## Crystals that contain aluminium: calculated formation energy and volume per atom

Listed below are 9 crystals that contain aluminium together with their formation energy and volume per atom, as calculated with r2SCAN in GPAW. It should be kept in mind that the mean atomic mass follows from the formula alone and is not a computed result.

```
crystal            mean atomic mass (u)  formation energy (eV/atom)  volume per atom (Å³)
Al2SbP (P4/mmm)                      52                      -0.009                 19.99
Al3AsP2 (Pmn2_1)                     36                      -0.710                 21.34
CsAlTeS (Pmm2)                       80                      -0.996                 35.70
AlBPN (P3m1)                         21                      -0.580                 11.50
Al8Cu3Ru (C222)                      42                      -0.227                 14.81
AlGa2As3 (P3m1)                      65                      -0.515                 22.91
Al2InAs2N (I-4m2)                    55                      -0.471                 19.16
BaAlGeF (P4/nmm)                     64                      -1.877                 22.30
YAlNi (P-62m)                        58                      -0.611                 18.03
```

The volume per atom spans a range from 11.50 Å³ for AlBPN to 35.70 Å³ for CsAlTeS. On the whole, the mean atomic mass is higher in crystals whose volume per atom is larger, although not in every case. The tendency breaks down for Al3AsP2 and YAlNi: Al3AsP2 has the larger volume per atom of the two (21.34 Å³ against 18.03 Å³), yet its mean atomic mass (36 u) is lower than that of YAlNi (58 u).